Crystals that contain arsenic: elastic constants C13

The table below gives the elastic constants C13 of 20 crystals that contain arsenic, which I calculated with PET-OMat-S in UPET. The mean atomic mass needs no calculation. I derived it from the formula of each crystal.

| crystal | mean atomic mass (u) | C13 (GPa) |
|---|---|---|
| LiMnAsO4 (I-4) | 29 | 44.51 |
| Al5As3P2 (I-4m2) | 42 | 53.24 |
| MgMn6Al3As3 (P-6m2) | 51 | 26.74 |
| Na2MnCoAs2 (P-4m2) | 52 | 26.76 |
| KMoAsCl2 (P-6m2) | 56 | 19.02 |
| MgMn6AlGa2As3 (P-6m2) | 57 | 41.00 |
| Mg6BiAs3 (R-3m) | 58 | 33.88 |
| AlGa4As3P2 (I-4m2) | 59 | 46.56 |
| Ga2In2AsN3 (R3m) | 61 | 24.57 |
| In2BAsP2 (I-4m2) | 63 | 58.00 |
| Al2Ga3SbAs4 (R3m) | 68 | 28.17 |
| AlGa5As6 (P3m1) | 69 | 27.47 |
| MgCd2AsP (P3m1) | 71 | 33.68 |
| MnAgAs (P4/nmm) | 79 | 69.35 |
| Al2In3SbAs4 (R3m) | 82 | 28.76 |
| Fe2CuAuAs2 (P-4m2) | 87 | 88.77 |
| Ga2InSbAs2 (P3m1) | 88 | 27.95 |
| Ru6GeAs (R-3m) | 94 | 139.09 |
| CuAsTe2 (P-4m2) | 98 | 28.41 |
| Cd2GePbAs4 (I-4) | 101 | 36.92 |

Sorting by elastic constant C13 does not bring the mean atomic mass into any clear order. At the top end of elastic constant C13 is Ru6GeAs with 139.09 GPa. At the bottom end is KMoAsCl2 with 19.02 GPa.